Calculated distance to the site's neighbours and change in volume per atom for a set of point defects in crystals that contain carbon

This screening covered 15 point defects in crystals that contain carbon. Their distance to the site's neighbours and change in volume per atom were computed with MACE-MPA-0+D3(BJ) in MACE 0.3.16 and are collected in the table.

| crystal | crystal structure | defect | mean distance to neighbours (Å) | change in volume (%) |
|---|---|---|---|---|
| SnC | zinc blende | Al-doped, cell of 32 atoms | 2.048 | -1.92 |
| Si3Sn2C5 | R3m | B-doped, cell of 30 atoms | 1.818 | -1.89 |
| Si6GeC5 | R3 | P-doped, cell of 48 atoms | 2.188 | -1.23 |
| HfSiC2 | R3m | Ta-doped, cell of 28 atoms | 2.016 | -1.10 |
| Si7GeC8 | P3m1 | 14.3% P | 1.858 | -0.40 |
| SiC | Cmc2_1 | 6.25% N, −1% biaxial strain in the (10-10) plane | 1.928 | -0.31 |
| LiC | Immm | N-doped, cell of 32 atoms | 1.197 | -0.12 |
| Si4GeC5 | I-4m2 | Ga-doped, cell of 50 atoms | 2.007 | -0.02 |
| K2CO3 | C2/c | 8.33% B | 1.392 | 0.07 |
| TiGeC2 | P6_3mc | Ga-doped, cell of 32 atoms | 2.051 | 0.16 |
| Si4SnC5 | R3m | 6.67% B | 2.071 | 0.65 |
| TiSi5C6 | P3m1 | Sb-doped, cell of 48 atoms | 2.122 | 0.85 |
| Mg2C3 | Pnnm | Y-doped, cell of 40 atoms | 2.405 | 0.88 |
| Na2PdC2 | P-3m1 | P-doped, cell of 30 atoms | 1.579 | 2.64 |
| Si2CO6 | C2 | 12.5% Sb | 2.050 | 5.54 |

No clear relation between change in volume per atom and distance to the site's neighbours shows up in this table. Of all the crystals in the table, Y-doped Mg2C3 has the largest distance to the site's neighbours (2.405 Å) and N-doped LiC has the smallest distance to the site's neighbours (1.197 Å).